### Crystals of four elements: calculated density and formation energy

For 20 crystals of four elements, the density and formation energy were calculated with r2SCAN using the unnamed plane-wave code, and the results are collected in the table. Unlike the other columns, the mean atomic mass did not come from the calculations. It followed directly from the formula.

```
crystal      structure  density (g/cm³)  mean atomic mass (u)  formation energy (eV/atom)
NiAg2GeSe4      Pmn2_1             5.84                 82.87                     -0.1771
ScAlBi2O6       P4/mmm             8.17                 58.59                     -2.1742
CrRe2MoO12      I4/mmm             5.75                 44.52                     -1.7318
In6SbAs3P2          Pm             5.31                 91.45                     -0.3399
PdPtRu3Si5        P4mm             9.45                 74.51                     -0.4324
Si8GeSn2C5        P3m1             4.00                 37.17                      0.6228
Al3InSb2P2         R3m             3.99                 62.65                     -0.3807
HfTi2TaO8           Pm             7.08                 48.60                     -3.3180
AlCuC2O6           R-3             3.85                 21.05                     -1.7111
Si3Ge3SnC         Amm2             4.54                 54.11                      0.2095
SrLi2Ta2Se7     I4/mmm             6.03                 84.68                     -1.0605
ZrNbMo2Si8        Amm2             5.59                 50.06                     -0.2866
Na2AlNiF7         Imma             3.42                 24.06                     -3.1444
Hf2Ti5NbSi8       Pmm2             6.08                 57.12                     -0.4848
Zr2HfTiO8         P2/m             6.11                 44.73                     -3.5853
K2LuAgCl6        Fm-3m             3.30                 57.37                     -2.0582
BaHf2PbO6       P4/mmm             9.23                 79.75                     -3.1882
Fe6SiGeB           P-6             7.46                 49.62                     -0.1879
TiZnCo6C2       P4/mmm             8.02                 49.09                     -0.0228
Zr3HfSi3Ge          Pm             7.12                 76.13                     -0.9207
```

The formation energy ranged from -3.5853 eV/atom for Zr2HfTiO8 to 0.6228 eV/atom for Si8GeSn2C5, so these two crystals had the lowest and the highest formation energy in the set. In this table, the mean atomic mass and the formation energy showed no clear relation. Among the crystals in the table, 6 contain oxygen. Their mean formation energy came to -2.6181 eV/atom, while the remaining crystals averaged -0.6188 eV/atom. For CrRe2MoO12 and Zr2HfTiO8, the mean atomic mass was almost the same (44.52 u and 44.73 u), while the formation energy was clearly different (-1.7318 eV/atom and -3.5853 eV/atom).